### Results for crystals of space group P-4m2: band gaps

This table gives computed band gaps for 11 crystals of space group P-4m2. The calculations used rSCAN as implemented in VASP. We list the mean atomic mass for reference. It derives from the formula, not from the calculations.

```
crystal	mean atomic mass (u)	band gap (eV)
B2PN	16.7	0.727
TiSiC2	25.0	0.790
GaBP2	35.6	0.684
GaAlP2	39.7	1.885
AlInAs2	72.9	1.149
B2BiAs	76.4	0.449
Ge3Sn	84.1	0.000
Co3Ni3Pt2	92.9	0.000
CdPbP2	95.4	0.000
NiPdPt2Si2	101.9	0.000
GaInSb2	107.0	0.000
```

In most cases, the crystals with a higher mean atomic mass have a smaller band gap. The trend does not hold for GaAlP2 and B2PN. GaAlP2 has a mean atomic mass of 39.7 u, which is higher than the 16.7 u of B2PN. Its band gap of 1.885 eV is still larger than the 0.727 eV of B2PN.